### Values of electron affinity and band gap in sheets that contain selenium

For 12 sheets that contain selenium, the electron affinity and band gap were calculated with HSE06+D3(BJ) in VASP and are given below. Before these calculations, all structures were relaxed with PBE+D3(BJ).

| crystal | form | electron affinity (eV) | band gap (eV) |
|---|---|---|---|
| Sb2Te2Se | 2 layers | 4.312 | 0.603 |
| As2Se3 | 2 layers | 4.517 | 0.853 |
| GeSn2Se6 | 2 layers | 5.412 | 0.869 |
| Bi2Se2S | parallel, Se over Bi | 4.915 | 1.080 |
| Sb2Se3 | 2 layers | 4.115 | 1.213 |
| Sb4Se3S3 | 2 layers | 3.996 | 1.480 |
| SnSeS | 2 layers | 5.088 | 1.482 |
| GaInSe2 | 2 layers | 4.272 | 1.796 |
| GaSe | 3 layers | 3.632 | 2.115 |
| GeAsSe | 3 layers | 3.740 | 2.353 |
| InSe | single layer | 4.016 | 2.498 |
| Al2SeS | single layer | 3.736 | 2.873 |

Al2SeS marks the upper end of the band gap range with 2.873 eV, and Sb2Te2Se the lower end with 0.603 eV. Band gap and electron affinity mostly move in opposite directions in this set.

Compare SnSeS and Sb2Te2Se: band gap 1.482 eV and 0.603 eV, electron affinity 5.088 eV and 4.312 eV. Despite the larger band gap, SnSeS has the larger electron affinity. GaInSe2 versus Sb4Se3S3 is a further counterexample: the band gap is larger for GaInSe2 (1.796 eV against 1.480 eV), whereas the electron affinity is larger for GaInSe2 (4.272 eV against 3.996 eV).